This section collects outward shift of the neighbours and defect formation energy for 18 point defects in crystals that contain cadmium. All values are my own SevenNet-0+D3(BJ) results from SevenNet.

```
crystal      crystal structure                                               defect  mean outward shift of neighbours (Å)  defect formation energy (eV)
MgCd4Te2Se3                 Cm          Te vacancy (next to 4 Cd), cell of 29 atoms                                  −0.5                          2.21
Zn3CdHg3Te7                R3m           Hg vacancy (site 3 of 3), cell of 41 atoms                                  −0.4                          0.65
ZnCdTe2                  P-4m2                         Cd vacancy, cell of 31 atoms                                  −0.4                          1.37
CdSe                  wurtzite                         Cd vacancy, cell of 35 atoms                                  −0.3                          2.37
Zn4CdS5                    R3m            S vacancy (site 1 of 5), cell of 29 atoms                                  −0.3                          2.36
CdO                zinc blende                          O vacancy, cell of 31 atoms                                  −0.2                          2.68
CdHgTeS                    R3m                         Hg vacancy, cell of 27 atoms                                  −0.1                          1.00
Zn5CdO6                   P3m1            O vacancy (site 5 of 6), cell of 35 atoms                                  −0.1                          4.44
ZnCdSe2                 Pmc2_1           Se vacancy (site 2 of 2), cell of 31 atoms                                   0.0                          2.83
KCdSb                   P4/nmm                         Cd vacancy, cell of 23 atoms                                   0.0                          0.79
ZnCdO2                     R3m  O vacancy (next to 1 Cd and 3 Zn), cell of 27 atoms                                   0.1                          3.51
Cd4TeSe3                 P-43m                  Te-on-Cd antisite, cell of 32 atoms                                   0.1                          1.62
MgZn4CdO6                   Cm           Zn vacancy (site 2 of 4), cell of 23 atoms                                   0.1                          5.71
CdF2                  fluorite                         Cd vacancy, cell of 23 atoms                                   0.2                          7.30
In2CdO4                 spinel                         In vacancy, cell of 27 atoms                                   0.2                          8.44
Zn3CdO4                   P3m1           Zn vacancy (site 3 of 3), cell of 31 atoms                                   0.2                          5.25
CdAl2O4                 spinel                         Al vacancy, cell of 27 atoms                                   0.3                         10.92
Al2CdSnO6                P-3m1           O vacancy (next to 1 Al), cell of 29 atoms                                   0.6                          2.47
```

I see a general tendency for outward shift of the neighbours and defect formation energy to increase together. The O vacancy in Al2CdSnO6 goes against this. Its outward shift of the neighbours is larger than that of the Zn vacancy in MgZn4CdO6 (0.6 Å against 0.1 Å), yet its defect formation energy is lower (2.47 eV against 5.71 eV).